The following table gives band gaps for 17 crystals of two elements. These are calculated values, obtained with GPAW at the PBEsol+D3 level. Relaxed structures from PBEsol served as the starting point for these calculations. The mean atomic mass is derived from the formula, not from the calculations.

```
crystal               band gap (eV)  mean atomic mass (u)
Be2C (antifluorite)             2.2                  10.0
NaCl (rock salt)                5.0                  29.2
SnO2 (P3_221)                   1.7                  50.2
AlN (rock salt)                 4.5                  20.5
SrCa (CsCl type)                0.0                  63.8
ZnP2 (P4_32_12)                 1.3                  42.4
CdF2 (P6_222)                   3.7                  50.1
AlAg (R-3m)                     0.0                  67.4
Al2Te3 (I4_1md)                 1.6                  87.4
GeO2 (P3_221)                   3.4                  34.9
Ga2O3 (Cmcm)                    1.4                  37.5
Sb2Te3 (I4_1md)                 0.0                 125.3
CO2 (Ima2)                      7.1                  14.7
BaPb (Cmcm)                     0.0                 172.3
Bi2Te3 (I4_1md)                 0.0                 160.2
Al2Cu (antifluorite)            0.0                  39.2
SiO2 (C222_1)                   5.6                  20.0
```

For the 5 entries that contain oxygen, the mean band gap is 3.8 eV. The remaining entries have a mean of 1.5 eV. Broadly, mean atomic mass and band gap move in opposite directions: where the mean atomic mass is higher, the band gap is usually smaller. Al2Te3 and Al2Cu are an exception: the mean atomic mass of Al2Te3 is higher (87.4 u against 39.2 u), but its band gap of 1.6 eV is larger than that of Al2Cu (0.0 eV).